Calculations with optB88-vdW, carried out in CP2K, yielded the effective hole mass, formation energy, minimum direct gap and Poisson's ratio of the 8 crystals that contain tellurium shown in the table. The ability to make all of these crystals is not demonstrated by such calculations, and some of them are known only on paper.

```
crystal,hole mass (mₑ),formation energy (eV/atom),minimum direct gap (eV),Poisson's ratio
WMoTe2Se2 (P-6m2),1.08,-0.3331,0.6,0.229
MoTeSe (P6_3mc),1.07,-0.4032,1.1,0.244
LiTaTe2 (P6_3/mmc),0.90,-0.5666,0.8,0.241
CsLaTe2 (R-3m),0.44,-1.5881,2.0,0.264
LaTlTe2 (R-3m),0.26,-1.1877,1.6,0.262
Pb4TeSeS2 (Pm),0.25,-0.6300,0.6,0.306
BiSbTeSe2 (R3m),0.17,-0.2442,0.4,0.251
SnBiSbTe4 (R3m),0.11,-0.2260,0.4,0.241
```

As a rule, crystals whose formation energy is higher have a lower Poisson's ratio. The tendency is not followed by BiSbTeSe2 and LiTaTe2. Although the formation energy of BiSbTeSe2 is higher (−0.2442 eV/atom against −0.5666 eV/atom), its Poisson's ratio is higher than that of LiTaTe2 (0.251 against 0.241). With 0.306, the Poisson's ratio of Pb4TeSeS2 is the highest in the table. That of WMoTe2Se2, 0.229, is the lowest.